## Table of Young's modulus and Poisson's ratio for crystals of space group Im-3 that contain oxygen

Using MACE at the MACE-MPA-0 level, the Young's modulus and Poisson's ratio were obtained for 8 crystals of space group Im-3 that contain oxygen. They are listed below.

```
crystal      Young's modulus (GPa)  Poisson's ratio
SrCu7O12                    145.78           0.3413
CaCu3Os4O12                 150.24           0.3853
Hf4Hg3SnO12                 158.70           0.3467
Zr4Zn3SnO12                 171.97           0.3338
Hf4Cd3SnO12                 208.00           0.3023
Hf4Zn3SnO12                 210.65           0.3150
Hf4Cu3SnO12                 228.11           0.3042
Mg3Hf4SnO12                 242.70           0.2823
```

The Poisson's ratio tends to fall as the Young's modulus rises. CaCu3Os4O12 and SrCu7O12 go against this: CaCu3Os4O12 has the higher Young's modulus (150.24 GPa against 145.78 GPa), yet its Poisson's ratio is higher (0.3853 against 0.3413). No monotonic trend in the Poisson's ratio appears down the group in Hf4Zn3SnO12 0.3150, Hf4Cd3SnO12 0.3023, Hf4Hg3SnO12 0.3467. The Poisson's ratio ranges from 0.2823 for Mg3Hf4SnO12 to 0.3853 for CaCu3Os4O12. The mean Poisson's ratio is 0.3101 over the 5 crystals that contain hafnium and 0.3535 over the remainder.